The table lists the Fermi velocity and density of states near the Fermi level of 8 crystals of two elements, as calculated with RPBE in ABINIT. Prior to these calculations, all structures were relaxed using PBEsol. Unlike the other values, the mean atomic mass follows from the chemical formula.

\begin{tabular}{lrrr}
\hline
crystal & mean Fermi velocity (×10⁵ m/s) & DOS within 0.2 eV of the Fermi level (states/eV per atom) & mean atomic mass (u) \\
\hline
TaW (Cmmm) & 6.6 & 0.7 & 182.39 \\
TaMo (Cmmm) & 6.9 & 0.7 & 138.45 \\
SiPb (I-4m2) & 11.9 & 0.5 & 117.64 \\
HfSe2 (fluorite) & 5.2 & 0.3 & 112.14 \\
InAg3 (Cu3Au type) & 12.5 & 0.3 & 109.61 \\
TaSi (I-4m2) & 6.4 & 0.5 & 104.52 \\
TaC (zinc blende) & 7.1 & 0.3 & 96.48 \\
MoN (NiAs type) & 6.9 & 0.5 & 54.98 \\
\hline
\end{tabular}

Of all entries, the Fermi velocity is highest for InAg3 (12.5 ×10⁵ m/s) and lowest for HfSe2 (5.2 ×10⁵ m/s). No clear relation between the Fermi velocity and the density of states near the Fermi level is apparent in this table.